The table below collects the distance to the site's neighbours and change in volume per atom for 14 point defects in crystals that contain molybdenum, computed with PBEsol in the unnamed code.

| crystal | crystal structure | defect | mean distance to neighbours (Å) | change in volume (%) |
|---|---|---|---|---|
| MoPbO4 | I4_1/a | Ta-doped, cell of 24 atoms | 1.8704 | -2.9 |
| Sr2TiMoO6 | I4/m | Al-doped, cell of 40 atoms | 1.9147 | -1.3 |
| Al8NiCuMo2 | P4/mmm | Si-doped, cell of 24 atoms | 2.7686 | -0.9 |
| Al5Mo | R-3c | Ni-doped, cell of 48 atoms | 2.7193 | -0.7 |
| W4Mo | R-3m | V-doped, cell of 35 atoms | 2.7073 | -0.4 |
| Mo | bcc | 12.5% W | 2.7128 | 0.2 |
| Ta5W4Mo | P4/mmm | Zr-doped, cell of 40 atoms | 2.8060 | 0.4 |
| Zr2Mo2SiC3 | P6_3mc | 16.7% Al | 2.8029 | 0.5 |
| MoN | P6_3/mmc | 25% W | 2.1208 | 0.6 |
| Ir3Mo | P6_3/mmc | Ag-doped, cell of 24 atoms | 2.7534 | 0.7 |
| WMoO6 | P4mm | Nb-doped, cell of 32 atoms | 1.9297 | 1.2 |
| W6MoN7 | P-6m2 | 4.76% Cl | 2.4461 | 2.6 |
| Pt2MoSi3 | Pmc2_1 | Sb-doped, cell of 24 atoms | 2.7104 | 2.7 |
| Mo6SbS8 | R-3 | 12.5% Cl | 2.5191 | 2.7 |

Averaging the change in volume per atom over the 3 crystals that contain oxygen gives -1.0 %. Over the others it gives 0.8 %. Here the change in volume per atom doesn't say much about the distance to the site's neighbours, and the two don't line up in any clear way.